Crystals of space group P4/mmm: calculated quasiparticle mass enhancement and maximum lasting d-shell moment

Using w2dynamics with PBEsol+DMFT, quasiparticle mass enhancement and maximum lasting d-shell moment were calculated for 17 crystals of space group P4/mmm. The table gives the results. Before these calculations, all structures had been relaxed using PBEsol. DMFT describes the paramagnet at 600 K. The column for mean atomic mass is taken from the formula of each crystal.

| crystal | mass enhancement | mean atomic mass (u) | max. lasting moment of a d shell (μB) |
|---|---|---|---|
| Al2PtRu | 1.062 | 87.5 | 0.0 |
| LuGa5Co | 1.101 | 83.2 | 0.1 |
| V3W | 1.284 | 84.2 | 0.4 |
| V3Mo | 1.298 | 62.2 | 0.4 |
| NiAu2Sn | 1.399 | 142.8 | 0.1 |
| Ti2Al5Co | 1.446 | 36.2 | 0.5 |
| NiPt2Sn | 1.481 | 141.9 | 0.2 |
| Sc2CoSn | 1.489 | 66.9 | 0.4 |
| Sc2InCo | 1.562 | 65.9 | 0.4 |
| Sc2AlCo | 1.570 | 44.0 | 0.4 |
| Sc2GaCo | 1.585 | 54.6 | 0.5 |
| NiPt | 1.605 | 126.9 | 0.3 |
| Fe2Ni2Ir5Si | 1.869 | 121.8 | 1.2 |
| TaNbFe6 | 2.074 | 76.1 | 0.8 |
| MnCo | 2.099 | 56.9 | 1.0 |
| CoPt | 2.724 | 127.0 | 1.2 |
| Co2NiAg | 4.779 | 71.1 | 1.5 |

The quasiparticle mass enhancement mostly follows the maximum lasting d-shell moment: the larger the one, the larger the other, with some exceptions. Ti2Al5Co and NiPt go against this: Ti2Al5Co has the larger maximum lasting d-shell moment (0.5 μB against 0.3 μB), yet its quasiparticle mass enhancement is smaller, 1.446 against 1.605. Going down the group, with one element exchanged at each step, the quasiparticle mass enhancement does not move in one direction: Sc2AlCo 1.570, Sc2GaCo 1.585, Sc2InCo 1.562. At 4.779, the quasiparticle mass enhancement of Co2NiAg is the largest in the set, while Al2PtRu sits at the bottom with 1.062.